# Table of gap between filled and empty levels, outward shift of the neighbours and maximum shift of a host atom for oxygen vacancies

Below you find the gap between filled and empty levels, outward shift of the neighbours and maximum shift of a host atom for 13 oxygen vacancies. The numbers are calculated values. We used r2SCAN in the unnamed code.

```
crystal    crystal structure                                                    defect  gap between filled and empty levels (eV)  mean outward shift of neighbours (Å)  max. shift of a host atom (Å)
ThSO                  P4/nmm                               O vacancy, cell of 23 atoms                                       0.5                                 0.047                          0.048
WO3                   P6/mmm                 O vacancy (site 2 of 2), cell of 23 atoms                                       0.0                                 0.107                          0.107
NaMgBO3                 C2/c                 O vacancy (5-fold site), cell of 35 atoms                                       3.3                                -0.179                          0.179
MgZnO2                    Cm                 O vacancy (site 3 of 8), cell of 31 atoms                                       2.0                                -0.070                          0.249
MnCr2O4               spinel                 O vacancy (site 2 of 2), cell of 27 atoms                                       1.7                                -0.079                          0.252
ZrHfSi2O8               C2/m                 O vacancy (site 4 of 4), cell of 35 atoms                                       2.0                                -0.254                          0.257
MgZn7O8                   Pm                 O vacancy (site 3 of 8), cell of 31 atoms                                       1.8                                -0.173                          0.266
SrZrTeO6                P312                               O vacancy, cell of 26 atoms                                       2.6                                 0.076                          0.365
PbTiO3                P2_1/m                 O vacancy (2-fold site), cell of 29 atoms                                       1.4                                 0.041                          0.367
Nb2O5                   Pbam                 O vacancy (site 3 of 3), cell of 27 atoms                                       0.0                                 0.526                          0.529
AlGa2InO6                 Cm       O vacancy (next to 2 Ga and 1 In), cell of 29 atoms                                       2.4                                -0.101                          0.534
Ti3PbO8                 Cmmm  O vacancy (next to 1 O, 1 Pb and 2 Ti), cell of 23 atoms                                       2.0                                -0.173                          0.831
ZnH2O2                     –                        O vacancy, sheet, cell of 34 atoms                                       2.9                                -1.102                          1.102
```

The gap between filled and empty levels and the outward shift of the neighbours mostly move in opposite directions here. Where the gap between filled and empty levels is larger, the outward shift of the neighbours is usually smaller. The O vacancy in SrZrTeO6 and the O vacancy in MgZn7O8 break the pattern. The O vacancy in SrZrTeO6 has the larger gap between filled and empty levels, at 2.6 eV against 1.8 eV. Its outward shift of the neighbours, 0.076 Å, is larger than the -0.173 Å of the O vacancy in MgZn7O8.